# Table of minimum direct gaps for crystals with the rock-salt structure

The table lists the minimum direct gaps of 10 crystals with the rock-salt structure, calculated with G0W0@LDA in ABINIT 10.8.3. The crystal structures were relaxed beforehand with PBE. Unlike the other columns, the mean atomic mass is fixed by the formula and was not calculated.

```
crystal,minimum direct gap (eV),mean atomic mass (u)
LiF,13.6,13
LiCl,8.9,21
NaCl,8.0,29
CaS,5.1,36
KCl,8.0,37
RbCl,7.7,60
CsF,8.6,76
CsCl,7.5,84
SrTe,3.7,108
AgI,3.3,117
```

As a rule, though not always, a larger minimum direct gap comes with a lower mean atomic mass. The tendency does not hold for CsF and CaS. Although CsF has a larger minimum direct gap (8.6 eV, against 5.1 eV for CaS), its mean atomic mass of 76 u is higher than the 36 u of CaS. LiF has the largest minimum direct gap in the table, at 13.6 eV, while AgI has the smallest, at 3.3 eV.